Computed surface energy and mean nearest-neighbour distance for films that contain silicon

Calculated with PET-OMat-S in UPET, the surface energy and mean nearest-neighbour distance of 7 films that contain silicon are summarized in the following table.

| crystal | crystal structure | film | surface energy (J/m²) | mean nearest-neighbour distance (Å) |
|---|---|---|---|---|
| Zr3Si2(100) | P4/mbm | 7.1 Å | 2.1 | 2.6195 |
| LaFe2Si2(100) | I4/mmm | 8.1 Å | 1.8 | 2.4417 |
| PdSi(010) | Pnma | 5.1 Å | 1.2 | 2.4114 |
| Rh2SiGe(100) | Pmn2_1 | 4.8 Å | 1.5 | 2.3967 |
| NiIrSiGe(100) | Pmn2_1 | 7.1 Å | 1.6 | 2.3365 |
| CoIrSi2(100) | P2_1 | 4.6 Å | 1.6 | 2.3276 |
| TiSiC2(11-20) | P3m1 | 4.8 Å | 2.0 | 1.8834 |

The mean nearest-neighbour distance ranges from 1.8834 Å for TiSiC2(11-20) to 2.6195 Å for Zr3Si2(100). Comparing the mean nearest-neighbour distance with the surface energy across the table reveals no clear trend.